Calculated maximum zone-centre phonon frequency without LO shift, elastic constant C33, elastic constant C44 and bulk modulus of crystals that contain aluminium

This table gives maximum zone-centre phonon frequency without LO shift, elastic constant C33, elastic constant C44 and bulk modulus for 17 crystals that contain aluminium. The values are not measured. They were calculated with PET-OMat-S, using UPET 0.3.1.

```
crystal	structure	max. phonon at Γ, no LO shift (cm⁻¹)	C33 (GPa)	C44 (GPa)	bulk modulus (GPa)
HfNbAl3C4	P-6m2	819	325.6	156.9	196
ZnAl3Ni4	P4/mmm	357	184.9	113.9	155
HfTaAlC	P-3m1	640	275.3	112.6	155
Al3GaNi4	P4/mmm	350	196.5	111.5	157
Nb2Al3Ni	P6_3/mmc	516	290.3	106.6	152
Al3CoPtRu	P4mm	380	320.1	102.1	182
Al5CuWMo	P4/mmm	382	265.2	98.7	144
AlFeNi3Pd3	P-4m2	298	204.8	91.2	152
Mn3Al2Co6Sb	P-3m1	340	357.5	88.6	190
HfZn2Al	P4/mmm	294	160.6	69.6	102
Ti2AlRu	Heusler	334	158.7	58.1	145
AlGa4As3P2	I-4m2	382	105.5	52.6	66
Al3Fe3S4O4	R3m	721	199.2	48.2	109
Al2Cu3Ru3	R-3m	298	337.2	39.9	183
ZnAlPS	R3m	440	149.6	37.0	74
Al2Cu5Rh	R-3m	294	275.1	32.3	148
YMnAl	P4/nmm	324	96.0	20.3	63
```

The highest bulk modulus in the table belongs to HfNbAl3C4 (196 GPa), and the lowest to YMnAl (63 GPa). The table shows a tendency for the bulk modulus to increase with the elastic constant C33. Some crystals do not fit this tendency. Compare Al5CuWMo and ZnAl3Ni4. Al5CuWMo has the higher elastic constant C33, 265.2 GPa against 184.9 GPa. Its bulk modulus, however, is lower: 144 GPa against 155 GPa. For the 3 crystals that contain ruthenium, the mean bulk modulus is 170 GPa, compared with 133 GPa for the others. Some of these crystals exist only on paper. Calculations like these do not show which of them can be made.